## Table of elastic constant C11 and elastic constant C44 for crystals of space group R-3m

UPET was used with PET-MAD-S 1.6 to calculate the elastic constant C11 and elastic constant C44 of 11 crystals of space group R-3m. The table gives the results.

| crystal | C11 (GPa) | C44 (GPa) |
|---|---|---|
| CuBiBr4 | 27.12 | 11.7 |
| Na4AsF | 36.31 | 11.8 |
| PtPb3S8 | 61.71 | 21.2 |
| Bi4TeSe3 | 80.01 | 24.9 |
| Cd5TeS4 | 110.53 | 33.1 |
| Sr3V2O8 | 125.03 | 36.1 |
| Sr3P2O8 | 157.25 | 45.4 |
| Al4CuPt | 168.52 | 47.0 |
| Mo2P2O | 182.87 | 31.3 |
| YInN2 | 334.78 | 67.4 |
| Nb5CN4 | 386.48 | 144.4 |

The elastic constant C11 is highest for Nb5CN4 and lowest for CuBiBr4. The values are 386.48 GPa and 27.12 GPa. Crystals with a higher elastic constant C44 mostly have a higher elastic constant C11 as well. Check Sr3V2O8 and Mo2P2O for yourself. Sr3V2O8 has the higher elastic constant C44 (36.1 GPa, against 31.3 GPa for Mo2P2O), yet its elastic constant C11 (125.03 GPa) is lower than that of Mo2P2O (182.87 GPa).